For 15 crystals of space group Cm that contain tin, GFN1-xTB calculations in tblite yield the mean nearest-neighbour distances shown in the table. The formula alone sets the mean atomic mass, so this column is not a calculated result.

```
crystal     mean atomic mass (u)  mean nearest-neighbour distance (Å)
Si2GeSn                       62                                2.469
SiGeSn2                       85                                2.517
Si8GeSn3                      54                                2.439
Ge5Sn3                        90                                2.540
Si5Ge2Sn3                     64                                2.474
SiGe4SnC6                     42                                1.960
Si7Sn                         39                                2.429
Ge2Sn                         88                                2.507
Si5SnC2                       35                                2.070
Si5SnC4                       31                                1.889
Si3Ge4Sn2C                    62                                2.285
Ge7Sn3                        86                                2.526
Si3Ge3Sn2                     67                                2.462
Si2Ge2Sn                      64                                2.463
SiSn                          73                                2.486
```

Ge5Sn3 has the largest mean nearest-neighbour distance in the table, at 2.540 Å, and Si5SnC4 the smallest, at 1.889 Å. In general, where the mean nearest-neighbour distance is larger, the mean atomic mass is higher too. The trend fails for Si2GeSn against Si3Ge3Sn2: Si2GeSn leads in mean nearest-neighbour distance (2.469 Å against 2.462 Å), but its mean atomic mass is lower (62 u against 67 u).